Using r2SCAN in VASP 6.6.1, we calculated the distance to the site's neighbours, gap between filled and empty levels and change in volume per atom of 10 point defects in crystals that contain niobium, and the results are listed below.

```
crystal    crystal structure                      defect  mean distance to neighbours (Å)  gap between filled and empty levels (eV)  change in volume (%)
NbAu3Te4               P-43m  Mg-doped, cell of 32 atoms                             2.75                                      0.00                 1.392
TaNbP2                    C2  Mo-doped, cell of 36 atoms                             2.51                                      0.00                −0.606
La2TaNbO8                 C2   Y-doped, cell of 24 atoms                             2.41                                      4.21                −2.773
ScNbO4                  P2/c  La-doped, cell of 24 atoms                             2.39                                      3.94                 4.216
LiNbCl6                  R-3  Ta-doped, cell of 32 atoms                             2.36                                      2.45                 0.079
Ba2ScNbO6              Fm-3m  La-doped, cell of 40 atoms                             2.30                                      3.10                 4.236
TaNbN2                  Imm2                    11.1% Zr                             2.28                                      0.00                 0.599
LiNbO3                   R3c                    12.5% Ru                             2.10                                      0.00                 0.010
TiNbSbO6                 P-1                     8.33% N                             2.08                                      1.14                 1.753
NbAsO5                P4/nmm  Mo-doped, cell of 28 atoms                             1.79                                      0.00                 1.889
```

For these crystals, gap between filled and empty levels and distance to the site's neighbours do not follow each other in any clear way.